### Substitution energy, change in volume per atom and distance to the site's neighbours of chlorine-doped crystals

The following table collects the substitution energy, change in volume per atom and distance to the site's neighbours for 10 chlorine-doped crystals. Every entry comes from a calculation with SevenNet-l3i5 in SevenNet 0.13.0.

| crystal | crystal structure | defect | substitution energy (eV) | change in volume (%) | mean distance to neighbours (Å) |
|---|---|---|---|---|---|
| LaTe | rock salt | Cl-doped, cell of 32 atoms | 0.105 | -1.6 | 3.09 |
| LaHO | P4/nmm | Cl-doped, cell of 24 atoms | 2.626 | 6.2 | 2.87 |
| CdO | rock salt | Cl-doped, cell of 32 atoms | 1.752 | 3.3 | 2.60 |
| CaF2 | fluorite | Cl-doped, cell of 24 atoms | 3.562 | 5.6 | 2.59 |
| BeSe | zinc blende | Cl-doped, cell of 54 atoms | -0.614 | -0.2 | 2.40 |
| GaN | zinc blende | Cl-doped, cell of 32 atoms | 2.164 | 4.6 | 2.36 |
| MgO | rock salt | Cl-doped, cell of 32 atoms | 5.599 | 5.6 | 2.34 |
| TiN | NiAs type | Cl-doped, cell of 36 atoms | 2.558 | 2.6 | 2.33 |
| Ti4C3N | R-3m | Cl-doped, cell of 32 atoms | 2.255 | 2.3 | 2.31 |
| SrTiO3 | cubic perovskite | Cl-doped, cell of 40 atoms | 3.558 | 3.1 | 2.27 |

If we sort by change in volume per atom, Cl-doped LaHO comes out on top with 6.2 % and Cl-doped LaTe ends up last with -1.6 %. In most rows, the substitution energy is higher when the change in volume per atom is larger. This is a tendency rather than a strict rule. An exception appears with Cl-doped CdO and Cl-doped TiN. Although Cl-doped CdO has the larger change in volume per atom (3.3 % against 2.6 %), its substitution energy of 1.752 eV is lower than the 2.558 eV of Cl-doped TiN. Among the crystals, 4 contain oxygen. Their change in volume per atom averages 4.5 %, and that of the other crystals averages 2.2 %.

The defect energies are for neutral defects, with atoms exchanged with the pure elements.